Effective hole mass, elastic constant C11 and band gap of crystals of four elements

Below are the effective hole mass, elastic constant C11 and band gap of 15 crystals of four elements. They come from r2SCAN calculations in VASP 6.6.1.

| crystal | structure | hole mass (mₑ) | C11 (GPa) | band gap (eV) |
|---|---|---|---|---|
| KPb2PCl2 | P-6m2 | 0.62 | 50.6 | 0.5 |
| GaAgHg2S4 | I-42m | 0.28 | 77.8 | 0.5 |
| Sr6BiSbN2 | Fm-3m | 0.24 | 106.1 | 0.6 |
| SrTiGaIr | F-43m | 0.48 | 165.0 | 0.6 |
| Sr6BiAsN2 | Fm-3m | 0.25 | 111.4 | 0.7 |
| Al4Bi2SbAs | P-42m | 0.12 | 83.1 | 0.8 |
| Al2GaInSb4 | P-4m2 | 0.13 | 96.6 | 0.8 |
| Al4SbAs2P | P-42m | 0.26 | 112.3 | 1.0 |
| MgTiGaIr | F-43m | 0.68 | 195.1 | 1.3 |
| NbPbAsO6 | P312 | 0.64 | 246.7 | 1.6 |
| Al3CuAs2S2 | P-4m2 | 0.59 | 151.3 | 1.6 |
| RbMg4As2P | P4/mmm | 0.74 | 91.3 | 1.6 |
| Ga4SeC2S | I-4 | 0.30 | 174.9 | 1.8 |
| TaAlPb2O6 | P4/mmm | 0.51 | 377.2 | 1.9 |
| Al4SeC2S | I-4 | 0.46 | 181.9 | 1.9 |

For elastic constant C11, TaAlPb2O6 stands at the top with 377.2 GPa. KPb2PCl2 stands at the bottom with 50.6 GPa. Crystals with a higher elastic constant C11 tend to have a larger band gap.

An exception is SrTiGaIr. Its elastic constant C11 of 165.0 GPa is higher than the 91.3 GPa of RbMg4As2P. Its band gap of 0.6 eV is smaller than the 1.6 eV of RbMg4As2P. For the 3 crystals that contain lead, the elastic constant C11 averages 224.8 GPa. The remaining crystals average 128.9 GPa.